For each of 10 films that contain iron, the workflow calculated the mean nearest-neighbour distance and surface energy with MACE-MPA-0, using MACE 0.3.16. The results are collected in the following table.

```
crystal          crystal structure    film  mean nearest-neighbour distance (Å)  surface energy (J/m²)
MnFeB2(100)                 Pmn2_1   8.9 Å                                1.917                   2.77
FeCoNi(100)                   I4mm   6.1 Å                                2.419                   2.46
FeCo(110)                CsCl type   8.0 Å                                2.430                   2.43
FeNi(101)                   P4/mmm   6.1 Å                                2.486                   2.13
MnFeNiPt(11-20)                R3m   4.0 Å                                2.463                   1.99
InFeCo2(110)               Heusler   8.3 Å                                2.490                   1.54
FeCoAs2(100)                Pmn2_1   6.8 Å                                2.291                   1.41
FePtSiGe(100)                 P2_1  14.2 Å                                2.362                   1.03
FeSe(11-20)              NiAs type   5.7 Å                                2.350                   0.52
MnFeTe2(11-20)               P-3m1   8.3 Å                                2.653                   0.39
```

Looking at the surface energy column, MnFeB2(100) stands at the top with 2.77 J/m², whereas MnFeTe2(11-20), at 0.39 J/m², has the lowest surface energy of the table. Within this set of crystals, the surface energy does not depend on the mean nearest-neighbour distance in any evident manner. Averaged over the 3 crystals that contain nickel, the surface energy is 2.19 J/m². For the rest of the table the mean is 1.44 J/m².